Using VASP with r2SCAN, we calculated the maximum zone-centre phonon frequency without LO shift and longitudinal speed of sound of 19 crystals that contain silicon, and the results are collected in the table.

```
crystal           structure  max. phonon at Γ, no LO shift (cm⁻¹)  longitudinal speed of sound (km/s)
Ba2Si          antifluorite                                164.74                                 3.2
Ni3Si            Cu3Au type                                339.04                                 6.9
IrSi                  P2_13                                349.59                                 5.4
BaSi2                P4_132                                351.31                                 5.1
TaSi              rock salt                                361.29                                 5.2
CoPtSi         half-Heusler                                388.40                                 5.4
ZrSi                   Cmcm                                398.85                                 7.0
SrSi2                P4_332                                410.45                                 5.7
Ca6SiBiN2             Fm-3m                                420.80                                 5.8
NbPtSi                 Pnma                                424.96                                 5.5
CaSi2                P4_332                                457.12                                 6.5
SiGe                   Pmma                                487.01                                 6.6
CrSi2                P6_222                                491.24                                 9.4
Si7Ge                 I-42m                                509.95                                 8.2
SnSiO3     cubic perovskite                                590.81                                 7.9
Si7C                   Amm2                                629.63                                 9.1
Mg2SiO4              spinel                                835.08                                10.2
HfSi2SnO8              Cmmm                                876.23                                 8.3
Si2GeSnO8              Cmmm                                893.16                                 9.2
```

At 893.16 cm⁻¹, the maximum zone-centre phonon frequency without LO shift of Si2GeSnO8 is the highest listed. Ba2Si sits at the other end with 164.74 cm⁻¹. Longitudinal speed of sound and maximum zone-centre phonon frequency without LO shift tend to rise together here: where the longitudinal speed of sound is higher, the maximum zone-centre phonon frequency without LO shift is usually higher too. Consider Ni3Si and NbPtSi. Although the longitudinal speed of sound of Ni3Si is higher (6.9 km/s against 5.5 km/s), its maximum zone-centre phonon frequency without LO shift is lower: 339.04 cm⁻¹ against 424.96 cm⁻¹. ZrSi is another exception: its longitudinal speed of sound is higher than that of CaSi2 (7.0 km/s vs. 6.5 km/s), yet its maximum zone-centre phonon frequency without LO shift is lower (398.85 cm⁻¹ vs. 457.12 cm⁻¹). Close in longitudinal speed of sound, at 8.2 km/s and 8.3 km/s, the crystals Si7Ge and HfSi2SnO8 still differ markedly in maximum zone-centre phonon frequency without LO shift, with 509.95 cm⁻¹ and 876.23 cm⁻¹. Of the entries, 4 contain oxygen. Their mean maximum zone-centre phonon frequency without LO shift is 798.82 cm⁻¹, against 412.29 cm⁻¹ for the remainder.